Below are calculated minimum direct gap and phonon-limited electron mobility at 300 K for 6 crystals of space group R-3m. The calculations used r2SCAN and ran in VASP 6.6.1. For the mobility, the bands were fitted to HSE06 in VASP, and the electron–phonon couplings come from a GGA in Quantum ESPRESSO.

| crystal | minimum direct gap (eV) | electron mobility at 300 K (cm²/(V s)) |
|---|---|---|
| SrMgTe2 | 2.723 | 74.9 |
| Al4C3 | 2.383 | 269.3 |
| SrPbTe2 | 1.966 | 158.8 |
| Ca2TeSe | 2.854 | 76.2 |
| Zn3CdO4 | 0.889 | 430.9 |
| CaHfN2 | 1.693 | 327.9 |

At the top for minimum direct gap stands Ca2TeSe, with 2.854 eV. At the bottom stands Zn3CdO4, with 0.889 eV. As a rule, the phonon-limited electron mobility at 300 K goes down as the minimum direct gap goes up. It is a tendency, not a law. Not every crystal fits. Al4C3 has a larger minimum direct gap than SrPbTe2, 2.383 eV against 1.966 eV. Yet its phonon-limited electron mobility at 300 K is higher, 269.3 cm²/(V s) against 158.8 cm²/(V s). Group the crystals by whether they contain tellurium. The 3 that do have a mean minimum direct gap of 2.514 eV. The others have 1.655 eV.